Listed below are 11 point defects in crystals that contain selenium with their change in volume per atom and distance to the site's neighbours, as calculated with r2SCAN in VASP.

| crystal | crystal structure | defect | change in volume (%) | mean distance to neighbours (Å) |
|---|---|---|---|---|
| Cd3SeS2 | P-3m1 | 25% Bi | 6.7 | 3.15 |
| Pb5Se4S | Immm | 25% P | −3.8 | 2.95 |
| Ti3Te2Se2 | Pm | 12.5% Br | 0.6 | 2.74 |
| Sn2SeS3 | Imm2 | P-doped, cell of 24 atoms | 1.3 | 2.58 |
| HgSe | zinc blende | Au-doped, cell of 32 atoms | −1.1 | 2.57 |
| ZnSnSeC | I2_12_12_1 | 12.5% As | −0.3 | 2.55 |
| Ga2Se3 | Cc | 8.33% Ge | 1.3 | 2.54 |
| Zn3CdSeS3 | R3m | 16.7% Au | 1.4 | 2.48 |
| NbCu3Se4 | P-43m | Mo-doped, cell of 32 atoms | −0.4 | 2.42 |
| ZnHgSeS | P3m1 | Cu-doped, cell of 36 atoms | −0.7 | 2.39 |
| Bi2SeO2 | I4/mmm | Al-doped, cell of 25 atoms | −0.7 | 1.83 |

The largest change in volume per atom was calculated for Cd3SeS2 with 25% Bi, at 6.7 %, and the smallest change in volume per atom for Pb5Se4S with 25% P, at −3.8 %. The distance to the site's neighbours and the change in volume per atom showed no evident connection among these crystals.